The table lists the mean nearest-neighbour distance, formation energy and maximum zone-centre phonon frequency without LO shift of 13 crystals that contain arsenic, all calculated with PBEsol in the unnamed code.

```
crystal,structure,mean nearest-neighbour distance (Å),formation energy (eV/atom),"max. phonon at Γ, no LO shift (cm⁻¹)"
Ca3Ag3SbAs2,P-62m,2.8414,-0.7895,231.74
HfTiAsC,P3m1,2.3145,-0.7879,590.63
SrRu2As2,I4/mmm,2.5919,-0.6711,280.47
SrIrAs,P6_3/mmc,2.7005,-0.6521,247.64
Al2Ga4As3P3,Pm,2.3804,-0.3998,419.24
GaAs,zinc blende,2.4504,-0.3164,262.43
TaMoAsC,P3m1,2.3144,-0.2217,557.67
Al3InBAs5,R3m,2.3646,-0.1356,610.20
AlGaIn2Sb3As,Cm,2.5994,-0.1277,322.14
AlB3As2P2,R3m,2.0650,-0.0779,727.42
Ga4BSb2As3,R3m,2.4059,-0.0669,537.68
Si3As4,P31c,2.3714,0.1062,416.73
Cd2AsH,P4/mmm,2.3533,0.1850,550.52
```

- Of all entries, Ca3Ag3SbAs2 has the largest mean nearest-neighbour distance, 2.8414 Å, and AlB3As2P2 the smallest, 2.0650 Å.
- Crystals with a higher maximum zone-centre phonon frequency without LO shift mostly have a smaller mean nearest-neighbour distance.
- Al3InBAs5 and TaMoAsC go against this tendency. Al3InBAs5 has the higher maximum zone-centre phonon frequency without LO shift (610.20 cm⁻¹ against 557.67 cm⁻¹), yet its mean nearest-neighbour distance, 2.3646 Å, is larger than that of TaMoAsC, 2.3144 Å.
- The comparison of AlGaIn2Sb3As with GaAs gives one more exception. With 322.14 cm⁻¹, the maximum zone-centre phonon frequency without LO shift of AlGaIn2Sb3As is higher than the 262.43 cm⁻¹ of GaAs, but the mean nearest-neighbour distance of AlGaIn2Sb3As is larger, 2.5994 Å against 2.4504 Å.